Films that contain nitrogen and their mean nearest-neighbour distance and surface energy

Here we collect 10 films that contain nitrogen. For each one the table gives the mean nearest-neighbour distance and surface energy, calculated with PET-OMat-S using UPET 0.3.1.

```
crystal         crystal structure    film  mean nearest-neighbour distance (Å)  surface energy (J/m²)
Al2InN3(11-20)               P3m1   4.9 Å                                 1.88                   1.68
ZrTiN2(100)                  Pmmn   6.2 Å                                 2.04                   2.05
HfTi2NbN4(010)               C2/m   7.6 Å                                 2.06                   2.43
VW2CN2(010)                  Amm2   8.5 Å                                 2.09                   2.56
ScAlN2(010)                  Pmmn  10.9 Å                                 2.09                   0.98
ZrTi5N6(100)                 C2/m  12.8 Å                                 2.10                   1.35
Sc3AlInN5(110)               I4mm   8.9 Å                                 2.13                   0.87
TaN(10-10)              NiAs type  10.1 Å                                 2.17                   1.41
Sc2InN3(110)               I4/mmm   4.6 Å                                 2.18                   0.91
YScN2(110)                 P4/mmm  16.6 Å                                 2.29                   0.93
```

- The mean nearest-neighbour distance ranges from 1.88 Å for Al2InN3(11-20) up to 2.29 Å for YScN2(110).
- If you compare pairs of crystals, the one with the higher surface energy mostly has the smaller mean nearest-neighbour distance.
- The tendency does not hold for VW2CN2(010) and Al2InN3(11-20). The surface energy of VW2CN2(010) is 2.56 J/m² and that of Al2InN3(11-20) is 1.68 J/m², but the mean nearest-neighbour distance of VW2CN2(010) (2.09 Å) is larger than that of Al2InN3(11-20) (1.88 Å).